The table lists the lattice parameter a, effective hole mass and effective electron mass of 15 crystals of space group P3m1, which we calculate with PW91 in SIESTA.

| crystal | a (Å) | hole mass (mₑ) | electron mass (mₑ) |
|---|---|---|---|
| Mg3CdO4 | 3.394 | 1.1 | 0.30 |
| GaAl3N4 | 3.157 | 0.7 | 0.27 |
| AlGa2N3 | 3.190 | 0.5 | 0.19 |
| Si2SnC3 | 3.283 | 0.5 | 0.31 |
| Mg2AsI | 4.191 | 0.3 | 0.12 |
| MgZnO2 | 3.309 | 0.9 | 0.26 |
| Zn6SeS5 | 3.871 | 0.4 | 0.16 |
| SrGaSiH | 4.207 | 0.4 | 0.25 |
| ScGaN2 | 3.378 | 0.7 | 0.25 |
| InBN2 | 3.093 | 0.3 | 0.15 |
| ScGaAs2 | 4.184 | 0.2 | 0.10 |
| Cd6SeS5 | 4.207 | 0.4 | 0.11 |
| ScInN2 | 3.577 | 0.8 | 0.20 |
| Mg3TeSeS | 4.311 | 0.5 | 0.21 |
| ScGaSb2 | 4.495 | 0.1 | 0.07 |

The effective electron mass and the effective hole mass follow a common tendency, with a larger effective electron mass generally going with a larger effective hole mass. Compared with ScInN2, Si2SnC3 has a larger effective electron mass (0.31 mₑ against 0.20 mₑ) but a smaller effective hole mass (0.5 mₑ against 0.8 mₑ), contrary to the trend.